Volume per atom and bulk modulus of crystals of space group R32 that contain oxygen

This table covers 15 crystals of space group R32 that contain oxygen. The columns give volume per atom and bulk modulus, calculated with MACE-MPA-0+D3(BJ) using MACE.

\begin{tabular}{lrr}
\hline
crystal & volume per atom (Å³) & bulk modulus (GPa) \\
\hline
SrSc2B2O7 & 16.7 & 73 \\
SiO2 & 16.1 & 63 \\
LuYO3 & 14.0 & 149 \\
YInO3 & 14.0 & 150 \\
GaBiO3 & 13.1 & 148 \\
PbGeO3 & 13.1 & 134 \\
LuScO3 & 12.5 & 168 \\
ScInO3 & 12.4 & 166 \\
YGaO3 & 12.3 & 166 \\
YAlO3 & 11.5 & 181 \\
PrSc3B4O12 & 11.1 & 144 \\
YSc3B4O12 & 10.9 & 147 \\
AlInO3 & 10.7 & 194 \\
MgGeO3 & 9.8 & 173 \\
MgSiO3 & 8.7 & 215 \\
\hline
\end{tabular}

- As a tendency, a larger volume per atom goes with a lower bulk modulus.
- One exception involves LuScO3 and YSc3B4O12. Of the two, LuScO3 has the larger volume per atom, 12.5 Å³ to 10.9 Å³. Its bulk modulus, at 168 GPa, is higher than the 147 GPa of YSc3B4O12.
- A further exception is YInO3 compared with PrSc3B4O12. The volume per atom of YInO3 is larger: 14.0 Å³ versus 11.1 Å³. Its bulk modulus is still higher: 150 GPa versus 144 GPa.
- The largest volume per atom belongs to SrSc2B2O7. The smallest belongs to MgSiO3.
- The volume per atom increases steadily along YAlO3 11.5 Å³, YGaO3 12.3 Å³, YInO3 14.0 Å³. Only one element changes, going down its group.

The calculations say nothing about whether each crystal can be made. Some are only known on paper.